### Crystals of space group P-6m2 that contain nitrogen: elastic constant C11 and formation energy

Using the unnamed code with PBEsol, the elastic constant C11 and formation energy were calculated for 14 crystals of space group P-6m2 that contain nitrogen, and the results are collected below.

```
crystal    C11 (GPa)  formation energy (eV/atom)
ZrHf3N4          539                      -1.862
HfNb5N6          606                      -1.395
VMo3N4           667                      -0.731
TaVCN            396                      -0.755
Ta2WN3           655                      -0.964
NbMoN2           613                      -0.893
GdYN2            175                      -1.659
HfNbV2N4         571                      -1.309
Zr2Ta2VN5        537                      -1.339
V2W3N5           705                      -0.775
Ta3W2N5          662                      -0.892
TaW2CN2          717                      -0.679
WMo7N8           660                      -0.583
Zr2HfNbN4        523                      -1.717
```

Crystals with a higher elastic constant C11 tend to have a higher formation energy as well. The tendency does not hold for HfNb5N6 and TaVCN. Although HfNb5N6 has a higher elastic constant C11 (606 GPa, against 396 GPa for TaVCN), its formation energy of -1.395 eV/atom is lower than the -0.755 eV/atom of TaVCN. The elastic constant C11 ranges from 175 GPa for GdYN2 to 717 GPa for TaW2CN2. With elastic constant C11 values of 539 GPa and 537 GPa, ZrHf3N4 and Zr2Ta2VN5 are close in this respect. Their formation energy, however, is -1.862 eV/atom and -1.339 eV/atom respectively.